**Exercise on crystals of space group R-3m that contain sulfur: mean nearest-neighbour distance, transverse speed of sound, elastic constant C13 and bulk modulus**

The table below lists the mean nearest-neighbour distance, transverse speed of sound, elastic constant C13 and bulk modulus of 11 crystals of space group R-3m that contain sulfur, all calculated with PBEsol in the unnamed code.

| crystal | mean nearest-neighbour distance (Å) | transverse speed of sound (km/s) | C13 (GPa) | bulk modulus (GPa) |
|---|---|---|---|---|
| Ir3Sn2S2 | 2.448 | 2.38 | 75.6 | 134.92 |
| Sc2Ni3S2 | 2.297 | 3.06 | 75.7 | 108.30 |
| Sc2GeS | 2.642 | 3.11 | 68.1 | 89.80 |
| Sc3S2 | 2.549 | 3.70 | 64.4 | 89.07 |
| Ge8Te4SeS3 | 2.776 | 2.77 | 41.6 | 61.93 |
| KCrS2 | 2.580 | 3.38 | 35.5 | 61.88 |
| Pb2SeS | 2.982 | 1.97 | 44.2 | 56.70 |
| Sn8Te4SeS3 | 2.962 | 2.23 | 41.1 | 53.44 |
| Pb8Te4SeS3 | 3.043 | 1.88 | 39.6 | 50.97 |
| CsLaS2 | 3.041 | 2.21 | 24.9 | 40.33 |
| Sn2SeS3 | 2.597 | 2.32 | 19.5 | 39.57 |

Compare the bulk modulus with the elastic constant C13: where one is higher, the other is usually higher too. A counterexample is found in KCrS2 and Sn8Te4SeS3: 61.88 GPa against 53.44 GPa in bulk modulus, so KCrS2 has the higher bulk modulus, but 35.5 GPa against 41.1 GPa in elastic constant C13, so its elastic constant C13 is lower. The elastic constant C13 is highest for Sc2Ni3S2, at 75.7 GPa, and lowest for Sn2SeS3, at 19.5 GPa.